# Calculated reflectance at 589 nm, onset of strong absorption and mean nearest-neighbour distance of crystals that contain oxygen

For 6 crystals that contain oxygen, the reflectance at 589 nm, onset of strong absorption and mean nearest-neighbour distance were calculated with BEEF-vdW using VASP. The results are given below.

\begin{tabular}{lrrr}
\hline
crystal & reflectance at 589 nm (\%) & onset of absorption above 10 per μm (eV) & mean nearest-neighbour distance (Å) \\
\hline
Sc2Ge2O7 (C2/m) & 11.3 & 4.7 & 1.8269 \\
SrSiO3 (cubic perovskite) & 11.3 & 6.6 & 2.0038 \\
Sr2SiGeO6 (Pmma) & 13.5 & 5.1 & 2.0202 \\
AlAgO2 (R-3m) & 19.6 & 3.2 & 1.9946 \\
ScAgO2 (R-3m) & 19.9 & 3.1 & 2.1233 \\
ScAl2Ag3O6 (C2/m) & 20.2 & 3.1 & 2.0130 \\
\hline
\end{tabular}

Averaged over the 3 crystals that contain silver, the onset of strong absorption is 3.1 eV, against 5.5 eV for the rest. The reflectance at 589 nm is mostly lower where the onset of strong absorption is higher, though not in every case. The tendency does not hold for Sr2SiGeO6 and Sc2Ge2O7. The onset of strong absorption of Sr2SiGeO6 is higher, 5.1 eV against 4.7 eV, but its reflectance at 589 nm, 13.5 %, is higher than that of Sc2Ge2O7, 11.3 %.